# Table of mean nearest-neighbour distance and density for crystals of space group Cmm2

The mean nearest-neighbour distance and density of 14 crystals of space group Cmm2 are tabulated below. I obtained them from calculations with PET-OMat-S, carried out in UPET. I derived the mean atomic mass from each formula. It is not an output of the calculations.

```
crystal      mean nearest-neighbour distance (Å)  mean atomic mass (u)  density (g/cm³)
ZrFe3Mo3Si6                                2.510                    55              6.4
MnFeCo2                                    2.442                    57              8.4
Ca2MgHgI2N2                                2.377                    73              4.5
TaCu3Se2S2                                 2.365                    74              5.6
Ti2Ta2CN                                   2.111                    81             10.0
HfTiNb2O8                                  2.041                    45              6.2
Zr2HfTiO8                                  2.037                    45              6.0
TaNb2VO8                                   2.020                    45              6.2
HfTiTa2O8                                  2.020                    60              8.3
TaFeO4                                     1.975                    50              7.2
HfTiV2O8                                   1.960                    38              5.7
Ti2VGeO8                                   1.937                    29              4.6
SiGeSn2O8                                  1.891                    39              6.0
V2WO8                                      1.782                    38              4.7
```

- ZrFe3Mo3Si6 has the largest mean nearest-neighbour distance in the table, at 2.510 Å, and V2WO8 the smallest mean nearest-neighbour distance, at 1.782 Å.
- Crystals with a larger mean nearest-neighbour distance tend to have a higher mean atomic mass as well, though not in every case.
- Not every crystal fits. Compared with Ti2Ta2CN, ZrFe3Mo3Si6 has a larger mean nearest-neighbour distance (2.510 Å versus 2.111 Å) but a lower mean atomic mass (55 u versus 81 u).
- The series HfTiV2O8 1.960 Å, HfTiNb2O8 2.041 Å, HfTiTa2O8 2.020 Å changes one element down a group of the periodic table, yet the mean nearest-neighbour distance goes up at some steps and down at others.